Below are the calculated density, elastic constant C33 and elastic constant C13 of 15 crystals of space group P4/mmm. All values come from SevenNet-0 calculations in SevenNet 0.13.0.

<table>
<tr><th>crystal</th><th>density (g/cm³)</th><th>C33 (GPa)</th><th>C13 (GPa)</th></tr>
<tr><td>NaBi</td><td>6.61</td><td>34.5</td><td>9.7</td></tr>
<tr><td>Cs2CaV4O12</td><td>3.30</td><td>70.8</td><td>25.2</td></tr>
<tr><td>MgZnTe2</td><td>5.62</td><td>89.7</td><td>41.4</td></tr>
<tr><td>Sr3MgO4</td><td>4.55</td><td>159.9</td><td>49.6</td></tr>
<tr><td>Ba2NbInO6</td><td>6.40</td><td>195.2</td><td>74.5</td></tr>
<tr><td>BaHfSO2</td><td>6.93</td><td>228.8</td><td>61.3</td></tr>
<tr><td>VRuSi4</td><td>4.93</td><td>232.2</td><td>95.1</td></tr>
<tr><td>Ca2VCoO6</td><td>4.32</td><td>235.2</td><td>99.3</td></tr>
<tr><td>Ba2TiRuO6</td><td>6.51</td><td>244.8</td><td>110.5</td></tr>
<tr><td>La2VAlO6</td><td>6.38</td><td>284.0</td><td>101.7</td></tr>
<tr><td>Ba2Hf3PbO9</td><td>8.76</td><td>306.7</td><td>91.8</td></tr>
<tr><td>BaHf2PbO6</td><td>9.07</td><td>309.4</td><td>92.4</td></tr>
<tr><td>CoRuSi2</td><td>7.58</td><td>349.1</td><td>187.9</td></tr>
<tr><td>Zr2TeN</td><td>7.00</td><td>370.6</td><td>60.8</td></tr>
<tr><td>TiTaC2</td><td>9.75</td><td>578.4</td><td>125.0</td></tr>
</table>

The elastic constant C33 and the density tend to rise together: a higher elastic constant C33 usually comes with a higher density. Ca2VCoO6 does not follow this tendency: its elastic constant C33 is higher than that of NaBi (235.2 GPa compared with 34.5 GPa), yet its density is lower (4.32 g/cm³ compared with 6.61 g/cm³). Another case is La2VAlO6, whose elastic constant C33 (284.0 GPa) is higher than that of BaHfSO2 (228.8 GPa), while its density (6.38 g/cm³) is lower than that of BaHfSO2 (6.93 g/cm³).

These calculations do not show whether all of these crystals can be made, and some exist only on paper.